# Computed density, band gap and mean nearest-neighbour distance across crystals that contain chromium

This table collects 6 crystals that contain chromium. Their density, band gap and mean nearest-neighbour distance were calculated with VASP at the PBE+U level. No calculation was needed for the mean atomic mass, because it is set by the formula of each crystal.

| crystal | structure | mean atomic mass (u) | density (g/cm³) | band gap (eV) | mean nearest-neighbour distance (Å) |
|---|---|---|---|---|---|
| CsLiCrO4 | F-43m | 37 | 3.05 | 2.99 | 1.9456 |
| NaCrO2 | R-3m | 27 | 4.14 | 2.92 | 2.1357 |
| ScCrO3 | R3c | 29 | 4.38 | 2.53 | 2.0259 |
| CrAlO3 | R3c | 25 | 4.45 | 2.90 | 1.9036 |
| CrGaO3 | R3c | 34 | 5.53 | 2.52 | 1.9568 |
| CrInO3 | R3c | 43 | 6.20 | 2.00 | 2.0411 |

Among the crystals in the table, CsLiCrO4 has the largest band gap at 2.99 eV, and CrInO3 has the smallest at 2.00 eV. There is a general trend in the table for the density to be lower where the band gap is larger.

An example that goes the other way: the band gap of CrAlO3 (2.90 eV) is larger than that of ScCrO3 (2.53 eV), and still CrAlO3 has a higher density, 4.45 g/cm³ compared with 4.38 g/cm³. Take CrAlO3 2.90 eV, CrGaO3 2.52 eV, CrInO3 2.00 eV: a single element moves down its group from one entry to the next, and the band gap goes down every time.